The following table holds calculated values. It gives the mean nearest-neighbour distance, surface energy and density of states near the Fermi level for 9 films with (11-20) faces. The calculations used PBE in Quantum ESPRESSO.

| crystal | crystal structure | film | mean nearest-neighbour distance (Å) | surface energy (J/m²) | DOS within 0.2 eV of the Fermi level (states/eV per atom) |
|---|---|---|---|---|---|
| CuRu3(11-20) | P-6m2 | 4.1 Å | 2.48 | 2.74 | 1.52 |
| Ru(11-20) | hcp | 4.1 Å | 2.48 | 3.14 | 1.48 |
| AuPd(11-20) | R-3m | 8.6 Å | 2.79 | 1.33 | 1.02 |
| ZrMoN2(11-20) | P-6m2 | 6.0 Å | 2.07 | 1.58 | 0.89 |
| ZrTiGe2(11-20) | R-3m | 7.6 Å | 2.59 | 1.73 | 0.78 |
| ZrTaCN(11-20) | P3m1 | 9.4 Å | 2.16 | 2.90 | 0.43 |
| Al3Cu(11-20) | R-3m | 5.7 Å | 2.58 | 0.97 | 0.41 |
| VB2(11-20) | P6/mmm | 7.5 Å | 1.90 | 3.13 | 0.35 |
| Bi(11-20) | R-3m | 4.6 Å | 3.08 | 0.23 | 0.34 |

Among these crystals, the mean nearest-neighbour distance is largest for Bi(11-20) (3.08 Å). It is smallest for VB2(11-20) (1.90 Å). As a rule, a higher surface energy goes with a smaller mean nearest-neighbour distance in this table.

Compare Ru(11-20) with ZrMoN2(11-20). The surface energy is higher for Ru(11-20) (3.14 J/m² against 1.58 J/m²). The mean nearest-neighbour distance is larger for Ru(11-20) (2.48 Å against 2.07 Å). This runs against the tendency. Ru(11-20) has a surface energy of 3.14 J/m², close to the 3.13 J/m² of VB2(11-20). Its mean nearest-neighbour distance of 2.48 Å is clearly apart from the 1.90 Å of VB2(11-20).